The values in this table are calculated surface energy and mean nearest-neighbour distance for 12 films with (0001) faces, obtained with EAM as implemented in LAMMPS.

```
crystal      crystal structure    film  surface energy (J/m²)  mean nearest-neighbour distance (Å)
W4Mo(0001)                R-3m  18.2 Å                  3.339                                 2.70
TiW4(0001)                R-3m  13.8 Å                  3.299                                 2.70
ReW4(0001)                R-3m   9.1 Å                  3.055                                 2.66
Ru(0001)                   hcp   6.4 Å                  3.034                                 2.67
Zr(0001)                   hcp   7.8 Å                  1.529                                 3.14
Pd2Pt(0001)              P-3m1  13.5 Å                  1.230                                 2.74
Cu(0001)                   hcp   4.2 Å                  1.221                                 2.51
Au(0001)                   hcp  12.0 Å                  1.193                                 2.79
Ag(0001)                  R-3m  21.8 Å                  0.903                                 2.87
Al(0001)              P6_3/mmc  16.2 Å                  0.851                                 2.85
Mg(0001)                   hcp   7.7 Å                  0.360                                 3.14
Pb(0001)                   hcp  11.7 Å                  0.347                                 3.44
```

At 3.44 Å, the mean nearest-neighbour distance of Pb(0001) is the largest in the table. The smallest is that of Cu(0001), at 2.51 Å. Crystals with a larger mean nearest-neighbour distance mostly have a lower surface energy. W4Mo(0001) departs from this pattern relative to Cu(0001). Its mean nearest-neighbour distance is larger, 2.70 Å against 2.51 Å, while its surface energy is higher, 3.339 J/m² against 1.221 J/m².